Table entries give the lattice parameter a, band gap and density for 6 crystals of space group P6_3/mcm that contain gallium. These values come from PBEsol calculations carried out in VASP. The column of mean atomic masses is derived from the formula, not from the calculations.

```
crystal	a (Å)	mean atomic mass (u)	band gap (eV)	density (g/cm³)
Hf5GaSn3	8.532	146.5	0.00	12.08
Y5Ga3	8.495	81.7	0.00	5.37
Hf5Ga3	7.907	137.7	0.00	12.04
Sr6GaAs5	7.765	80.8	0.53	4.05
Sr6GaP5	7.592	62.5	0.72	3.36
Sr6GaN5	6.630	55.5	0.24	4.50
```

The density and the band gap tend to move in opposite directions.